## Table of maximum atomic spin moment and mean nearest-neighbour distance for crystals of three elements

The table below gives the maximum atomic spin moment and mean nearest-neighbour distance of 11 crystals of three elements, as calculated with PBEsol in VASP. The column of mean atomic mass is derived from the chemical formulae rather than from the calculations.

| crystal | max. spin moment of an atom (μB) | mean atomic mass (u) | mean nearest-neighbour distance (Å) |
|---|---|---|---|
| MnSe2O6 (P2_1/c) | 2.673 | 34.32 | 1.7540 |
| HfVO4 (I-4m2) | 0.994 | 48.90 | 1.9472 |
| NbCrO4 (Cmmm) | 2.677 | 34.82 | 1.9666 |
| Ti3InO6 (R3) | 0.802 | 35.44 | 2.0020 |
| CrWN2 (P-6m2) | 0.335 | 65.96 | 2.0905 |
| FeCoO2 (P2/m) | 3.433 | 36.69 | 2.0906 |
| Hf2VN3 (P2_1/m) | 0.933 | 74.99 | 2.1529 |
| LaCeH4 (R-3m) | 0.723 | 47.18 | 2.3476 |
| FeWSi2 (Amm2) | 0.914 | 73.96 | 2.3935 |
| Co7Rh3Ru2 (P321) | 1.352 | 76.95 | 2.4704 |
| GdBrO (P4/nmm) | 6.777 | 84.38 | 2.5530 |

The largest mean nearest-neighbour distance in the table belongs to GdBrO (2.5530 Å). The smallest is that of MnSe2O6 (1.7540 Å). Taken as a whole, the table shows a larger mean nearest-neighbour distance for crystals whose mean atomic mass is higher. The tendency does not hold for HfVO4 and Ti3InO6. With a mean atomic mass of 48.90 u, HfVO4 lies above Ti3InO6 at 35.44 u, yet the mean nearest-neighbour distance of HfVO4 is smaller, with 1.9472 Å against 2.0020 Å. The same irregularity appears in the comparison of CrWN2 with LaCeH4. Here the mean atomic mass of CrWN2 (65.96 u) is higher than that of LaCeH4 (47.18 u), and yet the mean nearest-neighbour distance of CrWN2 is smaller, 2.0905 Å against 2.3476 Å.